### Electron affinity, minimum direct gap and ionisation energy of sheets that contain sulfur

This memo covers 7 sheets that contain sulfur. Their electron affinity, minimum direct gap and ionisation energy come from HSE06@PBE calculations run in GPAW and are given in the table that follows. The structures used here were first relaxed with r2SCAN+rVV10. The tabulated values were then calculated on those fixed structures.

```
crystal           form  electron affinity (eV)  minimum direct gap (eV)  ionisation energy (eV)
Sn2SeS    single layer                    3.06                      2.0                   4.842
GeSnSeS   single layer                    3.61                      1.8                   5.000
Ge2Sb2S5      2 layers                    4.73                      0.8                   5.543
WS2       single layer                    3.54                      2.4                   5.891
GeSnS3        2 layers                    3.53                      2.4                   5.910
MgSnP2S6      2 layers                    3.56                      3.0                   5.991
SnPS3     single layer                    3.83                      2.7                   6.177
```

Sorting by minimum direct gap and by ionisation energy gives broadly similar orders, since crystals with a larger minimum direct gap tend to have a higher ionisation energy. Sn2SeS and Ge2Sb2S5 go against this tendency. The minimum direct gap of Sn2SeS (2.0 eV) is larger than that of Ge2Sb2S5 (0.8 eV), yet its ionisation energy (4.842 eV) is lower than the ionisation energy of Ge2Sb2S5 (5.543 eV). The ionisation energy spans a range from 4.842 eV for Sn2SeS up to 6.177 eV for SnPS3.